**Crystals of space group I4/mmm: calculated formation energy, density and mean nearest-neighbour distance**

The table below contains 13 crystals of space group I4/mmm, together with their formation energy, density and mean nearest-neighbour distance as calculated in VASP 6.6.1 with PBEsol. The column of mean atomic mass requires no calculation, as it is determined by the formula.

```
crystal	formation energy (eV/atom)	density (g/cm³)	mean atomic mass (u)	mean nearest-neighbour distance (Å)
Rb3CoF6	-2.347	3.766	42.93	2.154
Hf3Pt4	-0.970	17.710	187.97	2.719
NiSi2	-0.077	5.103	38.29	2.311
ScAl2InAs4	-0.363	5.311	64.18	2.713
Y2NiO4	-2.825	5.989	42.93	2.075
BaRh2Bi2	-0.393	9.941	152.22	2.846
Ni2IrSi6	-0.510	6.424	53.12	2.355
Ti5In2CoN2	-0.866	6.722	55.59	2.190
Al3Cu2	-0.128	5.008	41.61	2.603
CoNi2Sn6	-0.214	8.395	98.73	2.660
Sc2AlIn5	-0.353	6.771	86.37	3.105
CePd2Si2	-0.936	7.967	81.83	2.546
Mg2ZnP2	-0.316	2.820	35.19	2.368
```

The mean atomic mass broadly follows the density: where the density is higher, the mean atomic mass is mostly higher too. An exception is found in NiSi2 and Rb3CoF6: although the density of NiSi2 is higher (5.103 g/cm³ against 3.766 g/cm³), its mean atomic mass is lower than that of Rb3CoF6 (38.29 u against 42.93 u). The lower density of Rb3CoF6 compared with NiSi2 arises because its atoms occupy more room (18.93 Å³ against 12.46 Å³ per atom). This outweighs their greater mass. Among these crystals, the density of Hf3Pt4 is the highest, at 17.710 g/cm³. That of Mg2ZnP2 is the lowest, at 2.820 g/cm³.